# Mean nearest-neighbour distance, formation energy and density in a set of crystals that contain copper

Calculations with HSE06, performed in VASP, provide the mean nearest-neighbour distance, formation energy and density of the 11 crystals that contain copper tabulated below.

| crystal | mean nearest-neighbour distance (Å) | formation energy (eV/atom) | density (g/cm³) |
|---|---|---|---|
| GaCuHg2Te4 (I-4) | 2.6637 | -0.3489 | 7.0 |
| YCu3Bi2O6 (C2/m) | 1.9559 | -1.4328 | 6.7 |
| Cu2HgSiTe3S (Cm) | 2.4128 | -0.2860 | 6.2 |
| In2Cu2Te3S (C2) | 2.4849 | -0.4581 | 5.7 |
| CdCu2SiTe4 (Ama2) | 2.5889 | -0.2845 | 5.7 |
| Ga6Cu2As3PTe4 (Fmm2) | 2.4851 | -0.4327 | 5.5 |
| ZnCu2GeSe2S2 (C2) | 2.3099 | -0.5272 | 5.0 |
| ZnCdCu4Sn2S8 (C2) | 2.3568 | -0.5427 | 4.6 |
| Sc2CuAgS4 (I-4) | 2.4086 | -1.3047 | 3.6 |
| Mg2InCuS4 (I-42m) | 2.3998 | -1.0793 | 3.3 |
| ScCuS2 (R-3m) | 2.2530 | -1.4389 | 3.3 |

Ordering the crystals by mean nearest-neighbour distance shows that the formation energy mostly follows. Those with a larger mean nearest-neighbour distance usually have a higher formation energy. A counterexample is provided by Sc2CuAgS4 and ZnCu2GeSe2S2. The former has the larger mean nearest-neighbour distance, 2.4086 Å as opposed to 2.3099 Å, but the lower formation energy, -1.3047 eV/atom as opposed to -0.5272 eV/atom.

The 5 crystals that contain tellurium have a mean formation energy of -0.3620 eV/atom, compared with -1.0543 eV/atom for the remaining ones. A similar mean nearest-neighbour distance does not imply a similar formation energy. For Cu2HgSiTe3S and Sc2CuAgS4, the mean nearest-neighbour distance is 2.4128 Å and 2.4086 Å, respectively, while the formation energy is -0.2860 eV/atom and -1.3047 eV/atom.